Listed below are the volume per atom and lattice parameter c of 19 crystals of space group I-42d that contain tellurium, as obtained from calculations at the r2SCAN level with the unnamed code. The mean atomic mass given in the table is not a calculated quantity. It follows directly from the chemical formula.

```
crystal   volume per atom (Å³)  mean atomic mass (u)    c (Å)
ZnBeTe2                   25.4                    82  11.6887
GaCuTe2                   27.3                    97  12.0191
AlAuTe2                   30.0                   120  12.2406
GaAuTe2                   30.1                   130  12.2761
InCuTe2                   30.3                   108  12.4869
GaAgTe2                   30.7                   108  12.1306
AlAgTe2                   30.7                    98  12.0966
MgZnTe2                   31.1                    86  12.4984
HgZnTe2                   31.8                   130  12.5952
Sc2GeTe                   32.0                    73  12.7362
CaLa2Te4                  32.6                   118   9.8029
In2GeTe                   32.8                   107  12.8156
NaGaTe2                   33.9                    87  10.6028
MgCdTe2                   34.5                    98  13.0406
MgHgTe2                   34.6                   120  13.0965
Tl2GeTe                   35.3                   152  13.2448
Lu2GeTe                   35.5                   138  13.2176
In2SnTe                   36.5                   119  13.3973
Lu2SnTe                   39.5                   149  14.1146
```

For most pairs of crystals in the table, the one with the larger lattice parameter c also has the larger volume per atom. An exception is GaAuTe2. Its lattice parameter c (12.2761 Å) is larger than that of CaLa2Te4 (9.8029 Å), yet its volume per atom, 30.1 Å³, is smaller than the 32.6 Å³ of CaLa2Te4. Taking separately the 3 crystals that contain zinc, one finds a mean volume per atom of 29.4 Å³ for them and of 32.9 Å³ for the rest. The largest volume per atom in the table belongs to Lu2SnTe, with 39.5 Å³. At the other end of the range lies ZnBeTe2, with 25.4 Å³. Along the series GaCuTe2 27.3 Å³, GaAgTe2 30.7 Å³, GaAuTe2 30.1 Å³, in which one element moves down a group of the periodic table, the volume per atom does not change in one direction throughout.